### Results for crystals that contain nitrogen: minimum optical phonon frequency, mean nearest-neighbour distance and maximum zone-centre phonon frequency without LO shift

The table lists the minimum optical phonon frequency, mean nearest-neighbour distance and maximum zone-centre phonon frequency without LO shift of 9 crystals that contain nitrogen, calculated with HSE06 in the unnamed plane-wave code. The mean atomic mass column derives from the formula of each crystal, not from the calculations.

| crystal | mean atomic mass (u) | min. optical phonon at Γ (cm⁻¹) | mean nearest-neighbour distance (Å) | max. phonon at Γ, no LO shift (cm⁻¹) |
|---|---|---|---|---|
| ScTiN2 (R-3m) | 30 | 231.33 | 2.1456 | 647 |
| Al4GaN5 (R-3m) | 25 | 140.19 | 2.0276 | 868 |
| TaMoN (P4/nmm) | 97 | 116.05 | 2.1460 | 618 |
| LuTaN2 (P6_3/mmc) | 96 | 88.77 | 2.2458 | 696 |
| Zr2N2O (I4/mmm) | 45 | 176.15 | 2.0339 | 758 |
| HfNbV2N4 (P4/mmm) | 54 | −708.94 | 2.1467 | 596 |
| Ti2N (rutile) | 37 | 72.26 | 2.0556 | 661 |
| Ta3MoN4 (P-6m2) | 87 | 161.02 | 2.2015 | 640 |
| Nb6CN2 (P-31m) | 66 | 166.09 | 2.1553 | 665 |

Of all entries, LuTaN2 reaches the largest mean nearest-neighbour distance (2.2458 Å), while Al4GaN5 shows the smallest (2.0276 Å). Crystals with a higher mean atomic mass mostly have a larger mean nearest-neighbour distance as well. Counter to this tendency, the mean nearest-neighbour distance of TaMoN (2.1460 Å) is smaller than that of Ta3MoN4 (2.2015 Å), even though the mean atomic mass of TaMoN is higher (97 u vs 87 u).

The table lists negative phonon frequencies where they occur. A negative value stands for an imaginary frequency, and an imaginary frequency means the structure is not stable in this form.